**Computed mean nearest-neighbour distance and band gap in films that contain sulfur**

In this table you will find 10 films that contain sulfur. I computed their mean nearest-neighbour distance and band gap with PBEsol, running GPAW.

```
crystal,crystal structure,film,mean nearest-neighbour distance (Å),band gap (eV)
Li2S(111),antifluorite,13.1 Å,2.4450,3.5
LiGaS2(010),Pna2_1,3.9 Å,2.2363,3.1
Zn2SeS(11-20),R3m,7.8 Å,2.3035,2.2
MgCdTeS(11-20),R3m,8.6 Å,2.5089,1.8
Pb3Se2S(11-20),P-3m1,4.3 Å,2.7512,1.6
Zn3TeSeS(100),Imm2,6.1 Å,2.3792,1.5
AlGa2InS6(010),Cm,7.4 Å,2.2778,0.7
NaBiS2(11-20),R-3m,6.0 Å,2.7576,0.5
MnCdSeS(11-20),R3m,5.7 Å,2.5061,0.0
Ti2FeS4(001),C2/m,5.1 Å,2.2430,0.0
```

If we sort the table by mean nearest-neighbour distance, LiGaS2(010) comes at one end with 2.2363 Å and NaBiS2(11-20) at the other with 2.7576 Å. A plot of mean nearest-neighbour distance against band gap for these crystals would show no clear trend.